Calculated minimum direct gaps for crystals of three elements

For 9 crystals of three elements, the table gives the minimum direct gaps calculated with mBJ in VASP 6.6.1. Before these calculations, all structures were relaxed with LDA. Unlike the other columns, the mean atomic mass comes directly from the formula.

```
crystal   structure  minimum direct gap (eV)  mean atomic mass (u)
Sr3Mo2O9       R-3c                     3.61                 42.77
TaVO5            Pm                     2.08                 44.56
TiSi2O6        C222                     5.21                 22.23
GaIn3N4          Cm                     1.20                 58.78
Zn3Te2Se       P3m1                     1.98                 88.39
Si2SnO6        C222                     5.85                 30.10
Hg2SnSe4        I-4                     0.90                119.40
ZrHfO4        P-4m2                     5.57                 55.62
Ge2SiN4          Pm                     4.30                 32.77
```

Minimum direct gap ranges from 0.90 eV for Hg2SnSe4 to 5.85 eV for Si2SnO6. The table shows a tendency for a higher mean atomic mass to go along with a smaller minimum direct gap. Against the tendency, ZrHfO4 has a higher mean atomic mass than Sr3Mo2O9 (55.62 u against 42.77 u) and still a minimum direct gap that is larger, 5.57 eV against 3.61 eV.